The table lists the change in volume per atom, distance to the site's neighbours and density of states near the Fermi level of 15 carbon-doped crystals, calculated with PBE in the unnamed code.

| crystal | crystal structure | defect | change in volume (%) | mean distance to neighbours (Å) | DOS within 0.4 eV of the Fermi level (states/eV per atom) |
|---|---|---|---|---|---|
| ZrHfN2 | P-1 | C-doped, cell of 32 atoms | 0.472 | 2.27 | 0.310 |
| TaWN2 | Pmm2 | C-doped, cell of 24 atoms | 0.295 | 2.23 | 0.359 |
| Zr3Hf2N5 | R-3m | C-doped, cell of 30 atoms | 0.532 | 2.27 | 0.315 |
| Nb2AsP | Imm2 | C-doped, cell of 36 atoms | −1.903 | 2.43 | 0.321 |
| NbN | WC type | C-doped, −0.5% biaxial strain in the (0001) plane, cell of 54 atoms | −0.038 | 2.23 | 0.164 |
| ZrHfTiN3 | Imm2 | C-doped, cell of 30 atoms | 0.467 | 2.22 | 0.387 |
| WN | wurtzite | C-doped, cell of 36 atoms | 0.424 | 2.05 | 0.668 |
| TiMo7N8 | P3m1 | C-doped, cell of 32 atoms | 0.263 | 2.16 | 0.456 |
| Si4Ge5Pb | I-4m2 | C-doped, cell of 50 atoms | −2.721 | 2.02 | 0.140 |
| AlW2N | P6_3/mmc | C-doped, cell of 32 atoms | 0.214 | 2.17 | 0.580 |
| HfN | rock salt | C-doped, cell of 54 atoms | 0.298 | 2.25 | 0.278 |
| ScNbB2 | Pmn2_1 | C-doped, cell of 32 atoms | −0.850 | 1.76 | 0.538 |
| HfTiSbP | P6_3mc | C-doped, cell of 32 atoms | −1.833 | 2.29 | 0.408 |
| Ni | fcc | C-doped, cell of 27 atoms | 0.694 | 2.55 | 1.474 |
| Mo3B2 | P4/mbm | C-doped, cell of 30 atoms | −0.411 | 1.94 | 0.539 |

Of the crystals listed, C-doped Ni has the highest density of states near the Fermi level, at 1.474 states/eV per atom, and C-doped Si4Ge5Pb the lowest, at 0.140 states/eV per atom. No clear relation between the density of states near the Fermi level and the change in volume per atom is found in this table. A similar density of states near the Fermi level does not imply a similar change in volume per atom: C-doped Zr3Hf2N5 and C-doped Nb2AsP, with 0.315 states/eV per atom and 0.321 states/eV per atom, have a change in volume per atom of 0.532 % and −1.903 %, respectively.